# Bulk modulus and Young's modulus of crystals of space group R3m

Using UPET and PET-OMat-S, the bulk modulus and Young's modulus were calculated for 17 crystals of space group R3m. The results are tabulated below. The mean atomic mass column follows from the formula of each crystal and is included for reference.

| crystal | bulk modulus (GPa) | Young's modulus (GPa) | mean atomic mass (u) |
|---|---|---|---|
| B4SbAsP2 | 129.45 | 260.6 | 38 |
| InBAsN | 109.54 | 130.4 | 54 |
| Al4As3P | 70.86 | 103.0 | 45 |
| In4As2PN | 58.08 | 68.0 | 82 |
| Si6SnPb | 64.86 | 92.5 | 62 |
| CdSnTe3 | 42.48 | 30.2 | 123 |
| Be3CdSeS3 | 70.54 | 100.2 | 39 |
| AlGa2In2Sb5 | 41.54 | 55.8 | 100 |
| ZnGeN2 | 141.95 | 198.0 | 42 |
| Li2MnCo3O8 | 113.75 | 147.6 | 27 |
| ZrTi3MoN5 | 268.66 | 326.7 | 40 |
| Zr2W2C3 | 241.80 | 269.0 | 84 |
| Cu4Ag3Pt | 126.29 | 105.0 | 97 |
| Co2NiPd2 | 183.76 | 198.2 | 78 |
| Si7Ge2Sn | 72.85 | 122.5 | 46 |
| AlHgSbSe | 41.87 | 52.6 | 107 |
| Si3Sn5 | 45.85 | 71.7 | 85 |

There is a general tendency for the bulk modulus to increase along with the Young's modulus, with some departures from it. The trend does not hold for InBAsN and Cu4Ag3Pt. Although the Young's modulus of InBAsN is higher (130.4 GPa compared with 105.0 GPa), its bulk modulus of 109.54 GPa is lower than the 126.29 GPa of Cu4Ag3Pt.